**Electron affinity, ionisation energy and band gap of films that contain oxygen**

VASP calculations with PBEsol gave the electron affinity, ionisation energy and band gap of the 13 films that contain oxygen tabulated below. Structures had been relaxed with PBE before these calculations.

```
crystal        crystal structure    film  electron affinity (eV)  ionisation energy (eV)  band gap (eV)
NbBO4(110)              I4_1/amd   6.7 Å                    5.25                    7.86          2.609
LaLuO3(11-20)               P3m1   5.6 Å                    1.46                    3.99          2.530
ScInO3(0001)                 R-3  19.4 Å                    3.38                    6.13          2.744
ZnSO4(100)                   I-4   5.0 Å                    4.01                    8.25          4.238
TiO2(010)                   Pbca  13.9 Å                    5.58                    7.76          2.187
Ta2O5(010)                  Pmmn  19.7 Å                    4.70                    5.66          0.962
HfO2(010)                 Pca2_1  10.1 Å                    3.62                    7.10          3.481
Al2O3(10-11)                R-3c   7.9 Å                    3.82                    7.37          3.556
LiNbO3(11-20)                R3c  10.4 Å                    3.61                    6.71          3.106
KClO3(100)                  Pnma  20.7 Å                    1.20                    6.53          5.328
SiO2(010)                 Pna2_1  14.2 Å                    4.46                    8.10          3.645
ZrO2(100)               P4_2/nmc   9.0 Å                    2.27                    5.13          2.855
ScAlO3(11-20)                R3c  10.2 Å                    2.88                    6.74          3.855
```

A larger electron affinity tends to go with a higher ionisation energy. Against this, Ta2O5(010) has a larger electron affinity than HfO2(010) (4.70 eV against 3.62 eV) but a lower ionisation energy (5.66 eV against 7.10 eV). TiO2(010) has the largest electron affinity in the table (5.58 eV), KClO3(100) the smallest electron affinity (1.20 eV).